How crystals of space group Cm that contain selenium differ in volume per atom, band gap and formation energy

None of the values below were measured. The volume per atom, band gap and formation energy of these 13 crystals of space group Cm that contain selenium were calculated with r2SCAN+D3(BJ) in VASP 6.6.1. Whether all of these crystals can be made is a question such calculations do not answer, and a few exist only on paper.

| crystal | volume per atom (Å³) | band gap (eV) | formation energy (eV/atom) |
|---|---|---|---|
| Ga7InSe8 | 25.06 | 1.27 | -0.67 |
| Ga5InSe6 | 25.32 | 1.26 | -0.67 |
| Sb4As2Te3Se | 29.43 | 0.00 | -0.08 |
| GaInSe2 | 26.90 | 1.00 | -0.66 |
| AlGa4InSe3S3 | 23.80 | 1.58 | -0.77 |
| Sb4As2TeSe3 | 27.52 | 0.00 | -0.15 |
| GaSb3Te2SeS3 | 26.75 | 0.52 | -0.28 |
| Ga2In4TeSe5 | 28.84 | 0.73 | -0.60 |
| Ga4In2Se3S3 | 24.60 | 1.41 | -0.71 |
| Al2Ga4Se3S3 | 23.11 | 1.74 | -0.83 |
| Bi4TeSe3S2 | 29.01 | 0.56 | -0.43 |
| ZrSn3Se8 | 26.28 | 0.00 | -0.69 |
| Pt3TeSe4S | 21.42 | 0.00 | -0.44 |

Where the formation energy is higher, the volume per atom is mostly larger too. Pt3TeSe4S and ZrSn3Se8 go against this tendency. Pt3TeSe4S has the higher formation energy (-0.44 eV/atom against -0.69 eV/atom), yet its volume per atom is smaller than that of ZrSn3Se8: 21.42 Å³ compared with 26.28 Å³. Also at odds with the tendency are GaSb3Te2SeS3 and Ga2In4TeSe5. Of the two, GaSb3Te2SeS3 has the higher formation energy, at -0.28 eV/atom against -0.60 eV/atom for Ga2In4TeSe5, and yet its volume per atom of 26.75 Å³ is smaller than the 28.84 Å³ of Ga2In4TeSe5. Looking at volume per atom alone, Sb4As2Te3Se leads with 29.43 Å³, and Pt3TeSe4S trails with 21.42 Å³.